**Mean nearest-neighbour distance and density of crystals that contain nitrogen: calculated values**

We calculated the mean nearest-neighbour distance and density of 10 crystals that contain nitrogen with PBEsol, running VASP, and the values are set out in the table below. No calculation was needed for the mean atomic mass, which was obtained from the formula of each crystal.

```
crystal      structure  mean nearest-neighbour distance (Å)  mean atomic mass (u)  density (g/cm³)
GaSiN2        P6_3/mmc                                 1.77                    31             4.64
ZrWN2            P-3m1                                 2.21                    76            11.56
NbN           P6_3/mmc                                 2.20                    53             8.38
ScZnAlSnN4          Pm                                 1.98                    39             5.05
Ta5NbN3             Cm                                 2.14                   116            14.61
Zr2HfTiN4       I4/mmm                                 2.23                    58             8.65
Al3In3Sb4N2       P3m1                                 2.39                    78             5.27
YSc2B2N5          Immm                                 1.91                    27             4.36
Zr2Nb2MoN5         R3m                                 2.20                    53             8.18
ZrHf5C2N4        P-3m1                                 2.25                    89            12.55
```

The mean atomic mass and the density went largely together: a higher mean atomic mass usually came with a higher density. This did not hold for Al3In3Sb4N2 and NbN. The mean atomic mass of Al3In3Sb4N2 was higher (78 u against 53 u), while its density was lower (5.27 g/cm³ against 8.38 g/cm³). Density is the mean atomic mass divided by the volume per atom. For Al3In3Sb4N2 the atoms were the heavier, but the volume per atom was 24.7 Å³ against 10.6 Å³ for NbN, and this larger volume made Al3In3Sb4N2 the less dense of the two.